For 7 crystals that contain oxygen, the volume per atom and density were calculated with CHGNet 0.3.0 using the chgnet package, and the results are collected below. The mean atomic mass is taken from the formulas. It is not an output of the calculations.

```
crystal,structure,volume per atom (Å³),mean atomic mass (u),density (g/cm³)
FeHO2,Pnma,8.9,22.21,4.1
CuO,wurtzite,11.4,39.77,5.8
MnCoSn2O6,R3,12.0,44.73,6.2
SrCuO2,P4/mmm,13.6,45.79,5.6
MgHfO3,cubic perovskite,13.5,50.16,6.2
Hf3SnO8,P-4m2,11.5,65.18,9.4
ScTaPb2O6,Pmm2,14.2,73.63,8.6
```

Crystals with a larger volume per atom tend to have a higher mean atomic mass as well. Compared with Hf3SnO8, SrCuO2 has a larger volume per atom (13.6 Å³ versus 11.5 Å³) and yet a lower mean atomic mass (45.79 u versus 65.18 u).

CuO and Hf3SnO8 have nearly the same volume per atom, 11.4 Å³ and 11.5 Å³, but their mean atomic mass differs clearly, 39.77 u against 65.18 u. The largest volume per atom in the table belongs to ScTaPb2O6 (14.2 Å³), the smallest volume per atom to FeHO2 (8.9 Å³).